I ran PBEsol calculations in VASP for 15 crystals of space group I-4 that contain sulfur. The table gives their elastic constant C33, Grüneisen parameter and lattice parameter c.

```
crystal   C33 (GPa)  Grüneisen parameter at 300 K    c (Å)
Ga2HgS4       60.79                          0.64  10.2326
BeSO4         92.26                          0.63   6.9234
InPS4         32.82                          0.62   8.9619
AlGaHgS4      58.95                          0.62  10.1637
Al2HgS4       59.72                          0.58  10.2129
Ga2CdS4       58.53                          0.58  10.1823
BPS4          68.18                          0.57   7.9561
AlGaCdS4      56.34                          0.56  10.1148
AlPS4         40.77                          0.55   8.6059
TiSnS4        36.98                          0.53  10.1434
Al2CdS4       56.68                          0.53  10.1455
In2CdS4       44.17                          0.50  11.0718
HfSnS4        29.42                          0.45  10.3868
ZrSnS4        27.69                          0.44  10.4966
ZnSO4         35.67                          0.21   7.4929
```

For Grüneisen parameter, Ga2HgS4 is at the top with 0.64. ZnSO4 is at the bottom with 0.21. Crystals with a higher elastic constant C33 mostly have a larger Grüneisen parameter as well. It is a tendency, not a strict rule. Al2CdS4 is one case that doesn't fit. Its elastic constant C33 of 56.68 GPa is higher than the 32.82 GPa of InPS4. Its Grüneisen parameter of 0.53 is smaller than the 0.62 of InPS4.